The following table lists 19 crystals that contain gallium together with their mean nearest-neighbour distance, density and formation energy, values that were obtained from PBE calculations carried out in VASP 6.6.1.

| crystal | structure | mean nearest-neighbour distance (Å) | density (g/cm³) | formation energy (eV/atom) |
|---|---|---|---|---|
| Al4GaSb5 | R3m | 2.6962 | 4.32 | -0.1645 |
| Ga5InSb3AsP2 | Cm | 2.5123 | 5.01 | -0.2210 |
| Ga3In2As4P | R3m | 2.5122 | 5.02 | -0.2719 |
| Ga2In2As3P | Pm | 2.4920 | 5.03 | -0.2777 |
| Ga4In4SbAs5P2 | Fmm2 | 2.5347 | 5.06 | -0.2466 |
| AlGaIn2As3N | Pm | 2.2729 | 5.18 | -0.2356 |
| Ga5In3As8 | Cm | 2.5216 | 5.18 | -0.2914 |
| Ga5Sb4As | I-4 | 2.5972 | 5.28 | -0.1916 |
| Ga3In4Sb7 | R3m | 2.7663 | 5.34 | -0.1165 |
| AlGaIn6Te8 | Amm2 | 2.8850 | 5.67 | -0.3133 |
| Ga3InTe4 | I-42m | 2.8969 | 5.79 | -0.2210 |
| AlGaIn3N5 | Cm | 2.0047 | 6.09 | -0.2646 |
| GaIn3Bi2As2 | P-4m2 | 2.7396 | 6.16 | -0.0883 |
| Ga2In3BN6 | Cm | 1.8905 | 6.30 | -0.0620 |
| GaInN2 | P3m1 | 2.0175 | 6.34 | -0.1124 |
| GaInN2 | Cm | 2.0238 | 6.38 | -0.1330 |
| GaInN2 | P4/mmm | 2.2615 | 7.60 | 0.2671 |
| Ga3In2N5 | R-3m | 2.1991 | 7.64 | 0.1850 |
| Ga3Au3Sb2 | Pmm2 | 2.6306 | 9.19 | -0.0584 |

Within this set, GaInN2 (P4/mmm) has the highest formation energy, at 0.2671 eV/atom, whereas AlGaIn6Te8 has the lowest formation energy, at -0.3133 eV/atom. The density and the formation energy broadly move together in this set, so that crystals with a higher density mostly show a higher formation energy as well. AlGaIn6Te8 runs against this tendency: its density of 5.67 g/cm³ is higher than that of Al4GaSb5 (4.32 g/cm³), yet its formation energy, -0.3133 eV/atom, is lower than the -0.1645 eV/atom found for Al4GaSb5. The mean formation energy is -0.0508 eV/atom among the 7 crystals that contain nitrogen and -0.2052 eV/atom among those that do not.